**Band gap and volume per atom in crystals that contain nitrogen**

Here we collect the band gap and volume per atom of 10 crystals that contain nitrogen. The values come from calculations with r2SCAN, run in VASP 6.6.1. The formula alone gives the mean atomic mass. No calculation is needed for it.

```
crystal           structure  band gap (eV)  volume per atom (Å³)  mean atomic mass (u)
Zr3HfN4               P-6m2            0.0                  11.9                    64
Ti4NbN5                I4/m            0.0                   9.8                    35
Zr4N3                   R3m            0.0                  13.9                    58
AlGa2PN2               P3m1            0.0                  14.0                    38
Al6As4PN                 Pm            0.3                  19.9                    42
MgWN2              P6_3/mmc            1.2                   9.7                    59
Sc3Al3Ga2In3BN12         P3            1.6                  12.3                    37
Al3InN4                  Pm            2.6                  11.6                    31
AlGa2N3                  R3            3.1                  11.1                    35
AlB2N3                I-4m2            3.8                   7.3                    15
```

In most cases, a larger band gap comes with a lower mean atomic mass. MgWN2 and Ti4NbN5 break the pattern. The band gap is 1.2 eV for MgWN2 and 0.0 eV for Ti4NbN5. The mean atomic mass is 59 u for MgWN2 and 35 u for Ti4NbN5, so that of MgWN2 is higher. A mean band gap of 1.9 eV holds for the 6 crystals that contain aluminium. The other crystals have a mean band gap of 0.3 eV.